This section reports the band gaps of 8 crystals of two elements. The values were computed at the r2SCAN+D3(BJ)-ATM level using the unnamed code. Before these calculations, all structures were relaxed with r2SCAN. The mean atomic mass is determined by the formula and does not depend on the calculations.

```
crystal           mean atomic mass (u)  band gap (eV)
HfO2 (Pca2_1)                       70          4.943
Ta2O5 (Cm)                          63          3.603
Ga3Pd7 (C2/m)                       95          0.000
ZrO2 (P2_1/c)                       41          4.150
Cu3Se2 (P-42_1m)                    70          0.000
SnO2 (Pbcn)                         50          2.070
Ga2O3 (C2/m)                        37          3.022
RuB2 (Pmmn)                         41          0.000
```

The mean atomic mass does not follow the band gap in any evident way. Among the 5 entries that contain oxygen, the mean band gap is 3.558 eV. Among the other entries, it is 0.000 eV.